## Calculated gap between filled and empty levels and defect formation energy for point defects in crystals that contain hafnium

Below are 11 point defects in crystals that contain hafnium. For each one, the table shows the gap between filled and empty levels and defect formation energy that come out of our PBEsol calculations in VASP 6.6.1.

| crystal | crystal structure | defect | gap between filled and empty levels (eV) | defect formation energy (eV) |
|---|---|---|---|---|
| HfTiO4 | Pc | Ti vacancy, cell of 23 atoms | 0.00 | 15.338 |
| HfZn2SnO6 | R3 | Sn-on-Hf antisite, cell of 40 atoms | 2.21 | 5.473 |
| HfSi3O8 | C2 | O vacancy (site 2 of 4), cell of 23 atoms | 4.80 | 5.465 |
| HfTiPb2O6 | Pmm2 | O vacancy (next to 1 Hf and 1 Ti), cell of 39 atoms | 0.68 | 5.145 |
| HfTi3O8 | C222 | O vacancy (site 2 of 3), cell of 35 atoms | 0.00 | 5.104 |
| HfSiSe | Pmmn | Se-on-Hf antisite, −1% biaxial strain in the (100) plane, cell of 24 atoms | 0.00 | 4.189 |
| ZrHfN2Cl2 | – | N vacancy (next to 3 Hf and 1 Zr), sheet, cell of 23 atoms | 0.00 | 3.595 |
| ZrHfS4 | – | S vacancy (next to 2 Hf and 1 Zr), sheet, cell of 35 atoms | 0.00 | 3.085 |
| HfNb2O6 | P4_2/mnm | Nb vacancy, cell of 35 atoms | 0.00 | 2.070 |
| HfSnS4 | Imma | S vacancy (next to 1 Hf and 2 Sn), cell of 23 atoms | 0.23 | 1.245 |
| ZrHfGe2O8 | I-4 | Zr-on-Ge antisite (site 1 of 2), cell of 24 atoms | 4.14 | -4.609 |

Of all these crystals, the Zr-on-Ge antisite in ZrHfGe2O8 shows the lowest defect formation energy at -4.609 eV, while the Ti vacancy in HfTiO4 reaches 15.338 eV, the highest defect formation energy here. In this table, defect formation energy and gap between filled and empty levels don't track each other in any clear way.

We treat all defects as neutral, and we take their energies for atoms exchanged with the pure elements.